Films with (110) faces that contain nitrogen: surface energy, electron affinity and ionisation energy

Calculations with LDA in VASP were carried out for 11 films with (110) faces that contain nitrogen. The table lists the resulting surface energy, electron affinity and ionisation energy.

```
crystal         crystal structure    film  surface energy (J/m²)  electron affinity (eV)  ionisation energy (eV)
AlN(110)              zinc blende  13.8 Å                    2.6                   3.172                   5.859
ScInN2(110)                P4/mmm   4.5 Å                    1.2                   4.002                   4.076
BN(110)               zinc blende  12.8 Å                    3.5                   4.519                   6.922
Si2N2O(110)                Cmc2_1   4.7 Å                    2.1                   3.680                   7.035
LaLuN2(110)                P4/mmm   5.0 Å                    0.6                   2.400                   2.546
GaN(110)              zinc blende  11.0 Å                    2.2                   4.379                   6.036
ScAlN2(110)                P4/mmm  10.7 Å                    1.3                   2.724                   3.859
LuYN2(110)                 P4/mmm   4.7 Å                    1.3                   2.688                   3.135
Sc3AlInN5(110)               I4mm   4.4 Å                    1.2                   3.259                   4.023
InAlN2(110)                 I-42d   4.9 Å                    2.1                   4.599                   5.293
LiSi2N3(110)               Cmc2_1   4.6 Å                    2.0                   2.251                   5.553
```

- In most cases, the crystals with the higher surface energy also showed the higher ionisation energy.
- Against the tendency, AlN(110) shows a higher surface energy than Si2N2O(110) (2.6 J/m² vs. 2.1 J/m²), while its ionisation energy is lower (5.859 eV vs. 7.035 eV).
- Averaged over the 3 crystals that contain scandium, the surface energy was 1.2 J/m². For the rest it was 2.1 J/m².
- The surface energy was highest for BN(110) (3.5 J/m²) and lowest for LaLuN2(110) (0.6 J/m²).